The table below lists band gap and energy above the bulk for 7 sheets that contain platinum, all calculated with PBE+D3(BJ) in VASP.

| crystal | form | band gap (eV) | energy above the bulk (J/m²) |
|---|---|---|---|
| PtSn2Se2S4 | 2 layers | 0.95 | 0.38 |
| PtPBr | 5 layers | 0.28 | 0.40 |
| PtAsBr | single layer | 1.62 | 0.42 |
| TiPtTe3S | 2 layers | 0.00 | 0.61 |
| Pt3SeS5 | 2 layers | 0.68 | 0.62 |
| Pt4TeSe4S3 | 2 layers | 0.00 | 0.72 |
| Pt2TeSeS2 | 3 layers | 0.00 | 0.76 |

There is a clear tendency in the table for a higher energy above the bulk to come with a smaller band gap. The tendency does not hold for PtAsBr and PtSn2Se2S4. The energy above the bulk is 0.42 J/m² for PtAsBr and 0.38 J/m² for PtSn2Se2S4, while the band gap is 1.62 eV and 0.95 eV respectively, so the band gap of PtAsBr is larger.